**Computed work function, surface energy and density of states near the Fermi level for films with (001) faces that contain iridium**

The 8 films with (001) faces that contain iridium in the table below were calculated with PBEsol in Quantum ESPRESSO, and for each we give the work function, surface energy and density of states near the Fermi level.

| crystal | crystal structure | film | work function (eV) | surface energy (J/m²) | DOS within 0.2 eV of the Fermi level (states/eV per atom) |
|---|---|---|---|---|---|
| IrS2(001) | Pa-3 | 11.3 Å | 5.111 | 0.72 | 0.356 |
| TiIr2WO8(001) | Immm | 9.8 Å | 5.211 | 0.97 | 0.323 |
| NiIrGe(001) | P4/nmm | 12.2 Å | 4.957 | 1.83 | 0.876 |
| IrSi(001) | Pnma | 12.5 Å | 4.857 | 2.49 | 0.468 |
| NbIrSi(001) | Pnma | 14.5 Å | 4.374 | 3.15 | 0.647 |
| PtIr3(001) | Pmmn | 10.9 Å | 4.971 | 3.29 | 1.201 |
| CoIr(001) | C2/m | 17.3 Å | 5.194 | 3.33 | 1.401 |
| Ir(001) | fcc | 9.6 Å | 5.688 | 3.34 | 1.015 |

Crystals with a higher density of states near the Fermi level mostly show a higher surface energy too, although not every pair need follow this. One exception is given by IrS2(001) and TiIr2WO8(001): the density of states near the Fermi level is higher for IrS2(001) (0.356 states/eV per atom) than for TiIr2WO8(001) (0.323 states/eV per atom), while the surface energy is lower for IrS2(001) (0.72 J/m²) than for TiIr2WO8(001) (0.97 J/m²).